For this part of the work we calculated the band gap and Young's modulus of 12 crystals that contain oxygen, using PBEsol+U as implemented in SIESTA 5.4.2, and the results are collected in the table below.

\begin{tabular}{lrr}
\hline
crystal & band gap (eV) & Young's modulus (GPa) \\
\hline
GaIn2Cu3O6 (P-3m1) & 0.415 & 95 \\
ScIn2Cu3O6 (P-3m1) & 0.568 & 96 \\
GaInCu2O4 (P-3m1) & 0.512 & 96 \\
ZrGeO4 (I-4m2) & 2.726 & 135 \\
TaSbO5 (Amm2) & 0.736 & 152 \\
Li2MoSnO6 (R-3) & 2.120 & 200 \\
BaSrZrTiO6 (F-43m) & 2.529 & 257 \\
CaTiO3 (cubic perovskite) & 2.289 & 273 \\
SrTiO3 (cubic perovskite) & 2.228 & 288 \\
SrCaTi2O6 (Fm-3m) & 2.259 & 289 \\
MgO (rock salt) & 4.414 & 294 \\
NiO (R-3m) & 3.092 & 298 \\
\hline
\end{tabular}

On the whole, crystals with a larger band gap also tend to have a higher Young's modulus, although the trend is not without exceptions. This tendency does not hold everywhere. ZrGeO4 has a larger band gap than SrTiO3 (2.726 eV against 2.228 eV), yet its Young's modulus of 135 GPa is lower than the 288 GPa of SrTiO3. For the rest of the table the mean Young's modulus is 243 GPa, whereas for the 3 crystals that contain indium it is 96 GPa. The Young's modulus ranges from 95 GPa for GaIn2Cu3O6 up to 298 GPa for NiO.